The table lists the net spin moment per atom, density of states near the Fermi level and work function of 10 films that contain manganese, calculated with r2SCAN in VASP 6.6.1. Geometries come from an earlier relaxation with PBEsol.

```
crystal,crystal structure,film,net moment per atom (μB),DOS within 0.2 eV of the Fermi level (states/eV per atom),work function (eV)
MnAlPt(11-20),P6_3/mmc,8.6 Å,1.355,0.5,4.811
MnCo(001),–,"8 Å, Mn at the surface",2.734,0.9,4.595
MnSb(11-20),NiAs type,8.0 Å,1.783,0.4,4.388
LaMn2Si2(101),I4/mmm,7.4 Å,1.081,0.5,4.359
MnBi(10-10),NiAs type,14.6 Å,1.848,0.4,4.344
MnNi2Sb(110),Heusler,4.2 Å,1.286,0.6,4.322
MnSn2(101),I4/mcm,4.1 Å,1.110,0.6,4.242
Mn2Ga5(100),P4/mbm,8.7 Å,0.835,0.5,4.214
LiMnAs(100),P4/nmm,5.7 Å,0.948,0.5,3.364
SrMn2P2(11-20),P-3m1,5.7 Å,1.186,0.5,3.015
```

Range of the net spin moment per atom: from 0.835 μB for Mn2Ga5(100) to 2.734 μB for MnCo(001). In most cases, the net spin moment per atom is larger where the work function is larger. Compare MnAlPt(11-20) and MnBi(10-10): work function 4.811 eV against 4.344 eV, net spin moment per atom 1.355 μB against 1.848 μB. Despite the larger work function, MnAlPt(11-20) has the smaller net spin moment per atom.